### Computed Young's modulus, elastic constant C44 and elastic constant C33 of crystals of four elements

Below you will find Young's modulus, elastic constant C44 and elastic constant C33 of 14 crystals of four elements. The numbers come from PET-OMat-S+D3(BJ) calculations run in UPET.

| crystal | Young's modulus (GPa) | C44 (GPa) | C33 (GPa) |
|---|---|---|---|
| Al6GaSbAs6 (R3m) | 95 | 33 | 136.5 |
| LuCuIN (P3m1) | 94 | 29 | 116.7 |
| Mo4Te4Se3S (P3m1) | 81 | 18 | 66.6 |
| MgZn2CdSe4 (P3m1) | 52 | 16 | 97.2 |
| Bi5SbTe7Se2 (P3m1) | 46 | 25 | 47.9 |
| Ga8Te2SeS5 (P3m1) | 45 | 9 | 37.8 |
| LiGeBSe4 (I-4) | 43 | 26 | 50.5 |
| ZrHfNi2Sn2 (R3m) | 200 | 87 | 228.5 |
| Mg3Zn3Te5S (P3m1) | 43 | 13 | 81.8 |
| ZrTiCo2P2 (P-4m2) | 264 | 99 | 335.2 |
| In4AsP2N (R3m) | 74 | 24 | 135.9 |
| In8Te4Se3S (P3m1) | 35 | 9 | 39.3 |
| CaMg2BiAs (P3m1) | 71 | 34 | 69.7 |
| GeSn3Se6S2 (P-3m1) | 37 | 7 | 17.3 |

In most cases a higher elastic constant C44 goes along with a higher Young's modulus. Compare LiGeBSe4 with MgZn2CdSe4: LiGeBSe4 has the higher elastic constant C44, 26 GPa against 16 GPa, and still its Young's modulus is lower, 43 GPa against 52 GPa. Averaged over the 5 crystals that contain sulfur, the elastic constant C44 is 11 GPa. The others average 41 GPa.